The following table holds formation energy, mean nearest-neighbour distance and density of 12 crystals that contain silver, as computed with PBEsol in GPAW. The column of mean atomic mass comes from the chemical formula alone.

| crystal | structure | mean atomic mass (u) | formation energy (eV/atom) | mean nearest-neighbour distance (Å) | density (g/cm³) |
|---|---|---|---|---|---|
| InAgAu4 | P-6m2 | 168.4 | -0.074 | 2.7340 | 15.63 |
| Ag3W5 | C2/m | 155.4 | 0.623 | 2.6204 | 16.12 |
| AlAgAu5Sn | R3m | 154.8 | -0.109 | 2.7707 | 14.49 |
| In5CuAgSn | P4mm | 108.0 | 0.024 | 2.9641 | 8.18 |
| Ag5Ge2 | R-3m | 97.8 | 0.124 | 2.6573 | 9.12 |
| CoAg2 | fluorite | 91.6 | 0.782 | 2.5575 | 8.85 |
| LiAgPd2 | Heusler | 81.9 | -0.163 | 2.6754 | 9.23 |
| Cu6Ag | C2/m | 69.9 | 0.048 | 2.5216 | 9.48 |
| AlCuAg | Imma | 66.1 | 0.061 | 2.5976 | 7.19 |
| CsRb3Ag2Bi2F12 | P-4m2 | 62.5 | -2.231 | 2.4569 | 5.25 |
| K5AgSe3 | P-62m | 60.0 | -0.831 | 2.9526 | 2.81 |
| Y2AgO4 | I4/mmm | 50.0 | -2.549 | 2.1532 | 6.39 |

For the density, Ag3W5 leads the table with 16.12 g/cm³, and K5AgSe3 comes last with 2.81 g/cm³. The table shows the density mostly following the mean atomic mass: higher mean atomic mass, higher density. Not every pair follows the pattern. For In5CuAgSn and Cu6Ag, the mean atomic masses are 108.0 u and 69.9 u, so In5CuAgSn has the higher mean atomic mass, yet the densities are 8.18 g/cm³ and 9.48 g/cm³, and the density of In5CuAgSn is the lower one. The comparison of In5CuAgSn and Cu6Ag follows from the volumes. The atoms of In5CuAgSn occupy 21.938 Å³ each, those of Cu6Ag only 12.242 Å³. With density given by mean atomic mass over volume per atom, In5CuAgSn ends up less dense even though its atoms are heavier.